# Computed density and minimum optical phonon frequency of crystals that contain silver

Each of the 8 crystals that contain silver in the table has been treated with PBEsol in GPAW 26.7.0, and the density and minimum optical phonon frequency given there are the results of these calculations.

```
crystal                density (g/cm³)  min. optical phonon at Γ (cm⁻¹)
LiAgPtSn (F-43m)                 10.87                              126
CdAgSb (half-Heusler)             8.13                               92
AlCu2Ag (Heusler)                 8.04                              148
MnAg2Si (Heusler)                 8.02                              119
TlAgI2 (P4/mmm)                   7.78                              −41
Al2CuAg (P-6m2)                   6.32                               73
SrAg4Se2I2 (P4/mmm)               5.88                              −48
CsAgF2 (P4/mmm)                   5.58                             −171
```

Where the minimum optical phonon frequency is higher, the density is usually higher too. The tendency is not without exceptions. Thus AlCu2Ag has a higher minimum optical phonon frequency than LiAgPtSn (148 cm⁻¹ against 126 cm⁻¹), yet its density is lower: 8.04 g/cm³ compared with 10.87 g/cm³. At the upper end of the minimum optical phonon frequency values stands AlCu2Ag with 148 cm⁻¹. The lower end is held by CsAgF2, with −171 cm⁻¹.

When a phonon frequency in the table is negative, it stands for an imaginary frequency. The structure in question is then not stable in this form.